Crystals that contain cadmium and their calculated volume per atom and band gap

This table gives the volume per atom and band gap of 16 crystals that contain cadmium as calculated with PBEsol in the unnamed plane-wave code. The column of mean atomic mass comes from the formula, not from the calculations.

| crystal | structure | mean atomic mass (u) | volume per atom (Å³) | band gap (eV) |
|---|---|---|---|---|
| Cd4Sn3Pb | I-42m | 127 | 25.75 | 0.00 |
| CdTe | R3m | 120 | 34.17 | 0.67 |
| ZnCd4Te4Se | I-4m2 | 110 | 31.62 | 0.59 |
| CdPb3S4 | Pm-3m | 108 | 24.27 | 0.00 |
| BaCd2As2 | P-3m1 | 102 | 26.62 | 0.29 |
| Zn2Cd2Te3Se | C2 | 102 | 29.32 | 0.77 |
| AlCdSbTe | R3m | 97 | 31.37 | 0.96 |
| Mg4ZnCd3Te8 | R3m | 95 | 32.94 | 1.26 |
| CdHgSn2S4 | P3m1 | 85 | 25.64 | 0.00 |
| Na6CdI8 | Fm-3m | 84 | 34.53 | 2.57 |
| Cd2SeS | R-3m | 84 | 20.94 | 0.00 |
| SrCdSi | P-6m2 | 76 | 26.14 | 0.00 |
| NaCdSi | P4/nmm | 54 | 22.47 | 0.00 |
| Zn3CdSn2O8 | Pm | 48 | 12.00 | 0.71 |
| ZrCd2SiO6 | Fm-3m | 44 | 11.06 | 0.00 |
| Mg2CdCu3O6 | R32 | 37 | 11.47 | 0.00 |

No crystal here exceeds Na6CdI8 in volume per atom, which reaches 34.53 Å³, and none falls below ZrCd2SiO6, which comes to 11.06 Å³. As a rule, where the volume per atom is larger, the band gap is larger too.

SrCdSi and Zn3CdSn2O8 go against this tendency: SrCdSi has the larger volume per atom (26.14 Å³ against 12.00 Å³), yet its band gap is smaller, 0.00 eV against 0.71 eV. Although CdTe (34.17 Å³) and Na6CdI8 (34.53 Å³) hardly differ in volume per atom, the band gap is 0.67 eV for the first and 2.57 eV for the second. Splitting the table into the 3 crystals that contain oxygen and the rest gives mean volume per atom values of 11.51 Å³ and 28.14 Å³.